Below are 16 crystals that contain hafnium. For each, effective electron mass and shear modulus were computed with PBEsol in Quantum ESPRESSO.

| crystal | structure | electron mass (mₑ) | shear modulus (GPa) |
|---|---|---|---|
| HfSiO4 | F-43m | 0.652 | 22 |
| HfSnO4 | Cmmm | 0.332 | 96 |
| BaSrHfTiO6 | F-43m | 0.619 | 106 |
| ZrHfO4 | I4_1/a | 0.835 | 78 |
| HfAlAu | half-Heusler | 0.307 | 63 |
| HfInAu | half-Heusler | 0.304 | 58 |
| ZrHfGe2O8 | I-4 | 0.858 | 95 |
| Zr3HfO8 | C222 | 0.620 | 41 |
| HfGeO4 | P-42_1m | 0.414 | 114 |
| HfZnO3 | R3c | 0.393 | 78 |
| HfZnN2 | R-3m | 0.567 | 53 |
| Y2HfGeO7 | Cm | 0.475 | 39 |
| HfO2 | rutile | 0.737 | 105 |
| HfSi2SnO8 | Immm | 0.346 | 129 |
| HfGeO4 | Cmmm | 0.340 | 114 |
| Hf5GeN8 | F-43m | 0.587 | 107 |

The shear modulus of HfSi2SnO8 is the highest here, at 129 GPa. That of HfSiO4 is the lowest, at 22 GPa. No clear link between shear modulus and effective electron mass appears here. Compare HfSnO4 (shear modulus 96 GPa, effective electron mass 0.332 mₑ) with ZrHfGe2O8 (shear modulus 95 GPa, effective electron mass 0.858 mₑ). The shear modulus is nearly equal, the effective electron mass is not.